**Calculated elastic constant C12, longitudinal speed of sound and elastic constant C44 for crystals of three elements**

The table lists elastic constant C12, longitudinal speed of sound and elastic constant C44 for 17 crystals of three elements, all calculated with WC in Quantum ESPRESSO.

```
crystal          structure  C12 (GPa)  longitudinal speed of sound (km/s)  C44 (GPa)
Hg3PbTe4             P-43m         34                                2.40          3
KCdF3     cubic perovskite         33                                4.72         13
NaLiCl2             P4/mmm         22                                4.99         15
LaRh3B               Pm-3m        116                                5.28         56
KZnF3     cubic perovskite         51                                5.63         33
VFeSb         half-Heusler        113                                5.70         47
HfRh3B               Pm-3m        148                                5.71         93
Sc3PbC               Pm-3m         43                                5.78         76
CsAlO2               Fd-3m         84                                5.80         77
ZrFe2Sn            Heusler        118                                6.03        105
RbAlO2               Fd-3m         84                                6.38         73
SrHfO3    cubic perovskite         75                                6.42         81
KMgF3     cubic perovskite         38                                6.50         45
SrSnO3    cubic perovskite         81                                6.69         82
Sc3SnC               Pm-3m         43                                6.78         80
SrZrO3    cubic perovskite         75                                7.37         74
SrTiO3    cubic perovskite        104                                8.15        114
```

- Sorting by longitudinal speed of sound roughly sorts by elastic constant C44 as well, with a higher longitudinal speed of sound usually meaning a higher elastic constant C44.
- An exception is KMgF3 against HfRh3B. Its longitudinal speed of sound is higher (6.50 km/s against 5.71 km/s), yet its elastic constant C44 is lower (45 GPa against 93 GPa).
- Averaged over the 4 crystals that contain strontium, the longitudinal speed of sound is 7.16 km/s. The remaining crystals average 5.52 km/s.